## Films with (010) faces that contain oxygen: band gap and surface energy

Here are 15 films with (010) faces that contain oxygen. For each I give the band gap and surface energy as I calculated them at the PBEsol level with Quantum ESPRESSO.

```
crystal           crystal structure    film  band gap (eV)  surface energy (J/m²)
TiIrO4(010)                    Cmmm  12.9 Å           0.00                  0.963
V2O5(010)                      Pmmn  11.6 Å           1.22                  0.695
Li4SiGeO6(010)                   Cm   9.5 Å           4.15                  0.601
ZnCdO2(010)                  Pmc2_1  18.0 Å           0.27                  0.854
Ba2Bi2Se3O2(010)               C2/m   4.2 Å           2.28                  0.424
Cs2BrClO6(010)                   Cm   9.6 Å           4.25                  0.154
LaYSc2O6(010)                    Cm   3.5 Å           2.92                  1.079
ZrTiPb2O6(010)                 Amm2   8.0 Å           2.71                  0.767
Mg5ZnO6(010)                   Cmmm  19.0 Å           2.40                  0.977
SnSiO4(010)                      Pc  10.7 Å           2.74                  0.736
LiBO2(010)                   P2_1/c   4.4 Å           5.37                  1.142
LiYO2(010)                   P2_1/c  12.2 Å           3.03                  1.393
SiGeO4(010)                  P2_1/c   8.7 Å           2.92                  1.148
MgSnO2(010)                  P2_1/m   3.5 Å           1.78                  0.771
MgZnO2(010)                    C2/m   4.5 Å           0.17                  2.046
```

As far as I can tell, knowing the band gap of a crystal in this set tells you little about its surface energy.